The 11 crystals that contain silver in the table were treated with PBEsol in VASP, and their elastic constant C13, bulk modulus and longitudinal speed of sound are given as calculated.

| crystal | structure | C13 (GPa) | bulk modulus (GPa) | longitudinal speed of sound (km/s) |
|---|---|---|---|---|
| Na2Ag2TeSe | P4mm | 27 | 36.64 | 3.18 |
| Mg2AlAgTe4 | I-42m | 36 | 42.16 | 3.64 |
| LiCdAgSiSe4 | I-4 | 37 | 45.64 | 3.67 |
| AgInTe2 | P-4m2 | 39 | 44.72 | 3.23 |
| Ag3BrCl2 | I4/mmm | 44 | 54.89 | 3.27 |
| SrAg2S2 | P-3m1 | 45 | 65.98 | 4.20 |
| AgIO4 | I4_1/a | 47 | 58.63 | 3.52 |
| AgTcO4 | I4_1/a | 49 | 51.31 | 3.39 |
| AgGaS2 | I-42d | 63 | 72.57 | 4.61 |
| AlAgO2 | I-42d | 111 | 127.23 | 5.18 |
| HfAg | P4/nmm | 112 | 133.39 | 4.09 |

- Ordered by longitudinal speed of sound, the crystals fall roughly into the same order of bulk modulus.
- Compared with Ag3BrCl2, Mg2AlAgTe4 has a higher longitudinal speed of sound (3.64 km/s against 3.27 km/s) but a lower bulk modulus (42.16 GPa against 54.89 GPa), contrary to the trend.
- Averaged over the 3 crystals that contain tellurium, the longitudinal speed of sound is 3.35 km/s, against 3.99 km/s for the rest.

Some of the crystals considered exist only on paper, and calculations of this kind cannot show whether all of them can be made.